**Table of lattice parameter a, band gap and density for crystals of space group I-42m that contain nitrogen**

Here we look at 10 crystals of space group I-42m that contain nitrogen. Their lattice parameter a, band gap and density were calculated in VASP 6.6.1 with PBE, and the table below shows the results.

```
crystal       a (Å)  band gap (eV)  density (g/cm³)
Ga4As3N       5.466            0.0             5.35
CsRbHf2Cu2N4  5.353            0.3             6.48
AlFe6AsN2     5.198            0.0             7.35
K2Li2HfTiN4   5.177            2.0             3.76
AlFe6PN2      5.146            0.0             6.86
YAlIn2N4      5.030            1.1             5.56
ScAlIn2N4     4.883            1.6             5.24
Al2GaInN4     4.604            1.8             5.05
AlIn2BN4      4.469            0.8             5.80
GaAl3N4       4.438            3.3             3.93
```

As a rule, though not without exceptions, the crystals whose lattice parameter a is larger are those whose band gap is smaller. Contrary to this tendency, K2Li2HfTiN4 has a larger lattice parameter a than AlIn2BN4 (5.177 Å against 4.469 Å), while its band gap is larger (2.0 eV against 0.8 eV).

Likewise, the band gap of CsRbHf2Cu2N4, 0.3 eV, is larger than that of AlFe6PN2, 0.0 eV, even though the lattice parameter a of CsRbHf2Cu2N4 is larger (5.353 Å versus 5.146 Å). In lattice parameter a, K2Li2HfTiN4 and AlFe6PN2 hardly differ (5.177 Å against 5.146 Å). In band gap, however, they do: 2.0 eV for K2Li2HfTiN4, 0.0 eV for AlFe6PN2. The 7 crystals that contain aluminium have a mean lattice parameter a of 4.824 Å, while the others average 5.332 Å.